## Computed density of states near the Fermi level, product of resistivity and mean free path and basal-plane Drude plasma energy: crystals of two elements

We calculated the density of states near the Fermi level, product of resistivity and mean free path and basal-plane Drude plasma energy for 7 crystals of two elements and collected the results in the table below. The method was RPBE, and the program was SIESTA. We did not relax the structures in this step. They had already been relaxed with PBEsol. Unlike the other columns, the mean atomic mass needed no calculation. We worked it out from the formula.

```
crystal  structure  DOS within 0.2 eV of the Fermi level (states/eV per atom)  resistivity × mean free path (×10⁻¹⁶ Ω m²)  mean atomic mass (u)  basal-plane Drude plasma energy (eV)
InAg2         R-3m                                                        0.3                                       8.650                   110                                 8.976
Ag2Bi         R-3m                                                        0.3                                      11.853                   142                                 7.728
Li3Zn2        R-3m                                                        0.3                                      10.220                    30                                 7.337
Li3Ga2        R-3m                                                        0.2                                      15.195                    32                                 5.961
Li3In2        R-3m                                                        0.2                                      16.827                    50                                 5.809
MoC        WC type                                                        0.2                                      16.178                    54                                 4.429
WC         WC type                                                        0.1                                      26.271                    98                                 3.199
```

Looking down the basal-plane Drude plasma energy column, we found the largest value for InAg2 (8.976 eV) and the smallest for WC (3.199 eV). When we sorted the crystals by basal-plane Drude plasma energy, the product of resistivity and mean free path mostly went the other way: where the basal-plane Drude plasma energy was higher, the product of resistivity and mean free path was usually smaller. The trend breaks for Ag2Bi and Li3Zn2. Although the basal-plane Drude plasma energy of Ag2Bi is higher (7.728 eV, compared with 7.337 eV for Li3Zn2), the product of resistivity and mean free path of Ag2Bi is larger (11.853 ×10⁻¹⁶ Ω m², compared with 10.220 ×10⁻¹⁶ Ω m²).